For 12 crystals that contain strontium the table gives volume per atom, effective electron mass and formation energy, each value calculated at the LDA level with the unnamed plane-wave code.

| crystal | structure | volume per atom (Å³) | electron mass (mₑ) | formation energy (eV/atom) |
|---|---|---|---|---|
| SrCaTiSnO6 | Pmm2 | 12.2 | 1.726 | -2.9956 |
| SrZrAl2O6 | I-42m | 9.8 | 1.221 | -3.4348 |
| SrSc2TiO6 | R32 | 12.0 | 1.055 | -3.4331 |
| SrCaHf2O6 | I-42m | 12.7 | 0.869 | -3.6779 |
| SrSc2ZrO6 | R32 | 12.1 | 0.688 | -3.5895 |
| Sr2ZrHfO6 | I4/m | 13.2 | 0.674 | -3.6773 |
| BaSrHf2O6 | Pmc2_1 | 13.6 | 0.475 | -3.6950 |
| SrSc2SnO6 | R32 | 12.3 | 0.403 | -3.0364 |
| Sr2HfPbO6 | I4/m | 13.6 | 0.403 | -2.8568 |
| SrCaSn2O6 | I-42m | 12.5 | 0.314 | -2.5571 |
| SrSeS | Cc | 25.4 | 0.198 | -1.4659 |
| SrCaPb2O6 | I-42m | 13.9 | 0.181 | -1.9761 |

On the whole, the larger the effective electron mass, the smaller the volume per atom, as a rule rather than without fail. Compare BaSrHf2O6 with SrCaSn2O6. The effective electron mass is larger for BaSrHf2O6 (0.475 mₑ against 0.314 mₑ), but the volume per atom of BaSrHf2O6 is larger (13.6 Å³ against 12.5 Å³). SrCaTiSnO6 comes out with the largest effective electron mass in the table, 1.726 mₑ, while SrCaPb2O6 has the smallest, 0.181 mₑ. Usually LDA puts volumes slightly below the measured values, so densities end up slightly above them.